Computed defect formation energy and density of states near the Fermi level of point defects in crystals that contain ruthenium

The table below lists defect formation energy and density of states near the Fermi level for 19 point defects in crystals that contain ruthenium, all calculated with PBEsol in GPAW 26.7.0.

| crystal | crystal structure | defect | defect formation energy (eV) | DOS within 0.4 eV of the Fermi level (states/eV per atom) |
|---|---|---|---|---|
| Al4CuRu | I422 | Ru-on-Cu antisite, cell of 24 atoms | -0.11 | 0.5 |
| NiRuGe4 | R-3m | Ni vacancy, cell of 23 atoms | 1.27 | 0.4 |
| PtRuO4 | Cmmm | Pt vacancy, cell of 23 atoms | 2.22 | 0.6 |
| RuTe2 | Pa-3 | O interstitial, cell of 25 atoms | 0.65 | 0.1 |
| YRu3B2 | P6/mmm | Ru-on-Y antisite, cell of 36 atoms | 2.73 | 0.7 |
| GaRu3 | P6_3/mmc | Ga-on-Ru antisite, cell of 24 atoms | -0.50 | 1.3 |
| NbAl2Ru3 | Cmmm | Nb-on-Ru antisite (14-fold site), cell of 24 atoms | 1.47 | 0.4 |
| Al4Co2PtRu | Cmmm | Co-on-Pt antisite, −1.5% biaxial strain in the (001) plane, cell of 32 atoms | 1.00 | 0.4 |
| FeRu2Sn | Heusler | Fe-on-Sn antisite, cell of 32 atoms | 1.13 | 0.8 |
| AlRu | CsCl type | Al vacancy, cell of 31 atoms | 4.49 | 0.8 |
| Al6CuRu5 | Cmmm | Ru vacancy (site 1 of 3), cell of 23 atoms | 1.68 | 0.5 |
| Al2CuRu | Amm2 | Ru vacancy (next to 8 Al, 1 Cu and 5 Ru), cell of 23 atoms | 1.74 | 0.3 |
| TaCo2Ru | P4/mmm | Ru-on-Ta antisite, cell of 32 atoms | 1.74 | 1.1 |
| Ru3Re | P6_3/mmc | Re vacancy, cell of 23 atoms | 3.78 | 0.9 |
| Al2CoRu | P4/mmm | Co vacancy, cell of 31 atoms | 1.51 | 0.6 |
| Al8Cu3Ru | C222 | Al vacancy (next to 11 Al and 4 Cu), cell of 35 atoms | 1.20 | 0.4 |
| Ti2TaNbRu4 | R-3m | Nb-on-Ru antisite (next to 1 Nb, 3 Ta and 4 Ti), cell of 32 atoms | -0.07 | 0.8 |
| Al2Ru | P4/mmm | Ru interstitial, cell of 25 atoms | -0.70 | 0.4 |
| RuMo3Si8 | Cmmm | Mo vacancy (site 1 of 2), cell of 23 atoms | 2.22 | 0.4 |

We could not find any clear link between defect formation energy and density of states near the Fermi level in these results. The highest defect formation energy in the table belongs to the Al vacancy in AlRu, at 4.49 eV, and the lowest to the Ru interstitial in Al2Ru, at -0.70 eV.